Below are the Young's modulus, Drude plasma energy and product of resistivity and mean free path of 10 crystals of the CsCl type. The values are results of PBEsol calculations carried out with Quantum ESPRESSO.

```
crystal,Young's modulus (GPa),Drude plasma energy (eV),resistivity × mean free path (×10⁻¹⁶ Ω m²)
HfRu,270.92,4.432,20.553
VMn,331.97,4.900,12.800
CrFe,155.24,5.720,4.996
ZrRu,223.34,4.938,15.867
CuPd,149.63,5.992,8.554
ScAl,112.69,3.473,20.182
GaNi,131.19,7.270,7.052
YMg,54.35,3.782,11.201
BeNi,257.95,6.533,6.727
TiRu,296.20,4.969,14.545
```

No clear relation between the Young's modulus and the product of resistivity and mean free path can be seen in this table. The 3 crystals that contain ruthenium have a mean Young's modulus of 263.49 GPa. For the others, the mean is 170.43 GPa.

For TiRu 296.20 GPa, ZrRu 223.34 GPa, HfRu 270.92 GPa, where only one element changes down its group, the Young's modulus rises at some steps and falls at others. VMn has the highest Young's modulus (331.97 GPa) and YMg the lowest (54.35 GPa).